Values of mean nearest-neighbour distance and minimum direct gap calculated for single layers

The 10 single layers in the table were treated with r2SCAN in VASP 6.6.1, and their mean nearest-neighbour distance and minimum direct gap are given as calculated.

| crystal | mean nearest-neighbour distance (Å) | minimum direct gap (eV) |
|---|---|---|
| In2BrCl | 2.87 | 2.86 |
| Cd2SeS | 2.70 | 2.20 |
| SnPbBi4Te8 | 3.06 | 0.33 |
| YGe2SbS5 | 2.68 | 0.99 |
| TiPtSe2S2 | 2.41 | 0.99 |
| GeSe2 | 2.56 | 0.73 |
| CdI2 | 3.01 | 3.12 |
| Hf2BrN2Cl | 2.34 | 2.81 |
| GaInS2 | 2.44 | 2.45 |
| Zr2BrN2Cl | 2.37 | 2.39 |

The mean nearest-neighbour distance and the minimum direct gap show no clear relation in this table.